Below are 13 crystals of space group R-3m that contain selenium with their maximum zone-centre phonon frequency without LO shift, formation energy, volume per atom and density. All values were calculated with SevenNet-0 in SevenNet.

| crystal | max. phonon at Γ, no LO shift (cm⁻¹) | formation energy (eV/atom) | volume per atom (Å³) | density (g/cm³) |
|---|---|---|---|---|
| Rb2ZnSeSO6 | 906 | −1.44 | 15.9 | 4.2 |
| Mg6ZnSe7 | 295 | −1.10 | 20.7 | 4.4 |
| Rb2PbSeSO6 | 862 | −1.45 | 19.2 | 4.6 |
| Ge2SeS | 164 | −0.17 | 21.7 | 4.9 |
| LiSbSe2 | 217 | −0.64 | 23.6 | 5.0 |
| P2TeSe | 230 | 0.34 | 21.4 | 5.2 |
| TiSn3Se8 | 200 | −0.57 | 26.9 | 5.3 |
| Eu2TeSe | 122 | −1.87 | 32.3 | 6.6 |
| SnPb4Se3S2 | 197 | −0.53 | 28.4 | 7.3 |
| ZnPbSe2 | 157 | −0.46 | 24.3 | 7.4 |
| Eu2SeO | 221 | −2.28 | 22.3 | 7.4 |
| Pb7Se3S4 | 219 | −0.55 | 28.4 | 7.6 |
| Hg2SeS | 160 | 0.01 | 23.3 | 9.1 |

Rb2ZnSeSO6 has the highest maximum zone-centre phonon frequency without LO shift in the table, at 906 cm⁻¹, and Eu2TeSe the lowest, at 122 cm⁻¹. On the whole, crystals with a higher maximum zone-centre phonon frequency without LO shift have a smaller volume per atom, though not without exceptions. There are exceptions, such as Pb7Se3S4 compared with Hg2SeS. The maximum zone-centre phonon frequency without LO shift is higher for Pb7Se3S4, at 219 cm⁻¹ rather than 160 cm⁻¹, and yet the volume per atom is larger, at 28.4 Å³ rather than 23.3 Å³. LiSbSe2 is another exception: its maximum zone-centre phonon frequency without LO shift is higher than that of Ge2SeS (217 cm⁻¹ against 164 cm⁻¹), yet its volume per atom is larger (23.6 Å³ against 21.7 Å³). Split the table into the 3 crystals that contain oxygen and the rest, and the mean maximum zone-centre phonon frequency without LO shift is 663 cm⁻¹ in the first group and 196 cm⁻¹ in the second.